### Crystals of space group C2/m: volume per atom, effective hole mass and minimum direct gap

Below are the volume per atom, effective hole mass and minimum direct gap of 13 crystals of space group C2/m. All values come from rev-vdW-DF2 calculations run in Quantum ESPRESSO.

| crystal | volume per atom (Å³) | hole mass (mₑ) | minimum direct gap (eV) |
|---|---|---|---|
| GeSnBi4Te8 | 33.253 | 0.1 | 0.40 |
| GaTe | 30.389 | 0.2 | 0.64 |
| In2TeSe | 29.567 | 0.2 | 0.59 |
| GeP | 20.714 | 0.3 | 0.41 |
| ZrSeS | 23.959 | 0.4 | 0.60 |
| AlTe | 31.387 | 0.5 | 1.60 |
| PtSn2S6 | 21.526 | 0.5 | 1.41 |
| Hf2SnS6 | 22.686 | 0.6 | 1.23 |
| Sn2OF2 | 18.836 | 0.7 | 2.57 |
| Zn3Bi2S2Cl8 | 23.965 | 1.5 | 2.74 |
| CdSnCl4 | 27.317 | 1.7 | 3.15 |
| Cd3Bi2S2Cl8 | 26.392 | 1.7 | 2.73 |
| BaSn2PbF8 | 19.001 | 2.7 | 3.99 |

Of all entries, BaSn2PbF8 has the largest minimum direct gap (3.99 eV) and GeSnBi4Te8 the smallest (0.40 eV). Where the minimum direct gap is larger, the effective hole mass is mostly larger too.

GaTe departs from this pattern relative to GeP. Its minimum direct gap is larger, 0.64 eV against 0.41 eV, while its effective hole mass is smaller, 0.2 mₑ against 0.3 mₑ. Averaged over the 3 crystals that contain chlorine, the minimum direct gap is 2.87 eV. For the rest it is 1.34 eV.